Table of Debye temperature and shear modulus for crystals of space group Imm2

Included here are 10 crystals of space group Imm2, each with its Debye temperature and shear modulus. The calculations were carried out in UPET at the PET-OMAD-S level.

```json
[
  {"crystal": "In3SbAs2", "elastic Debye temperature (K)": 214.12, "shear modulus (GPa)": 23},
  {"crystal": "AlGaInP3", "elastic Debye temperature (K)": 364.84, "shear modulus (GPa)": 36},
  {"crystal": "Ti2SiC", "elastic Debye temperature (K)": 731.77, "shear modulus (GPa)": 121},
  {"crystal": "Ti2Ta2NbC5", "elastic Debye temperature (K)": 613.99, "shear modulus (GPa)": 159},
  {"crystal": "In3As2P", "elastic Debye temperature (K)": 248.82, "shear modulus (GPa)": 27},
  {"crystal": "Ga2InAs2P", "elastic Debye temperature (K)": 291.43, "shear modulus (GPa)": 32},
  {"crystal": "B3SbAs2", "elastic Debye temperature (K)": 533.68, "shear modulus (GPa)": 90},
  {"crystal": "AlB4Sb2As3", "elastic Debye temperature (K)": 471.04, "shear modulus (GPa)": 71},
  {"crystal": "AlB2P3", "elastic Debye temperature (K)": 756.62, "shear modulus (GPa)": 85},
  {"crystal": "Nb6AsP5", "elastic Debye temperature (K)": 479.39, "shear modulus (GPa)": 91}
]
```

Ti2Ta2NbC5 has the highest shear modulus of all entries, at 159 GPa. At the other end is In3SbAs2, with 23 GPa. In most cases, the entries with a higher Debye temperature are also those with a higher shear modulus. AlB2P3 and Ti2Ta2NbC5 go against this tendency. The Debye temperature of AlB2P3 is higher (756.62 K compared with 613.99 K), but its shear modulus, at 85 GPa, is lower than the 159 GPa of Ti2Ta2NbC5. Of the crystals in the table, 4 contain indium. Their mean shear modulus is 30 GPa, whereas the others average 103 GPa.